We calculated the minimum optical phonon frequency, elastic constant C11, mean nearest-neighbour distance and elastic constant C44 of 13 crystals that contain sulfur. The method was PET-OMAD-S. The program was UPET 0.3.1. The results are collected in the table below.

| crystal | structure | min. optical phonon at Γ (cm⁻¹) | C11 (GPa) | mean nearest-neighbour distance (Å) | C44 (GPa) |
|---|---|---|---|---|---|
| LiCuS | half-Heusler | 163.80 | 122.58 | 2.3694 | 53.14 |
| ZrSO | P2_13 | 132.07 | 199.08 | 2.2401 | 55.22 |
| Zr2Ge2SeS | P4mm | 108.13 | 194.74 | 2.6763 | 65.00 |
| Mg2SnS3 | P-3m1 | 79.11 | 116.50 | 2.6560 | 48.98 |
| Ga2TeS | R-3m | 79.03 | 86.88 | 2.7121 | 18.21 |
| CuSiAsS | R3m | 66.01 | 142.48 | 2.2142 | 30.90 |
| Mg6Te2SeS3 | P31m | 57.78 | 63.86 | 2.5154 | 10.40 |
| CsLuS2 | R-3m | 52.30 | 62.97 | 2.8802 | 25.12 |
| ZnIn4P4S | R3m | 37.65 | 111.68 | 2.4743 | 26.19 |
| MgHg4S5 | R3m | 18.34 | 83.53 | 2.5124 | 13.00 |
| Hg3Te2S | P3m1 | 13.46 | 65.51 | 2.6803 | 10.44 |
| Cs2TaBiS6 | Fm-3m | -74.89 | 113.19 | 2.6857 | 7.57 |
| Re3S3N2 | P-62m | -143.27 | 254.70 | 2.2346 | 53.16 |

The elastic constant C44 and the elastic constant C11 tend to move together. Where the elastic constant C44 is higher, the elastic constant C11 is usually higher too. A few crystals may not follow this. Be careful with this trend. For CsLuS2, the elastic constant C44 is 25.12 GPa and the elastic constant C11 is 62.97 GPa. For Cs2TaBiS6, the elastic constant C44 is 7.57 GPa and the elastic constant C11 is 113.19 GPa. Here the higher elastic constant C44 comes with an elastic constant C11 that is lower. LiCuS and Re3S3N2 make an instructive pair. The elastic constant C44 is 53.14 GPa for LiCuS and 53.16 GPa for Re3S3N2. The elastic constant C11, however, is 122.58 GPa for LiCuS and 254.70 GPa for Re3S3N2. Let us start with the elastic constant C44. Zr2Ge2SeS has the highest elastic constant C44 in the table, at 65.00 GPa. Cs2TaBiS6 has the lowest, at 7.57 GPa. Take the 3 crystals that contain tellurium. Their elastic constant C44 averages 13.02 GPa. The other crystals average 37.83 GPa. A phonon frequency can come out imaginary. In this table such a frequency is shown with a minus sign. So a negative entry means that this form of the structure is not stable.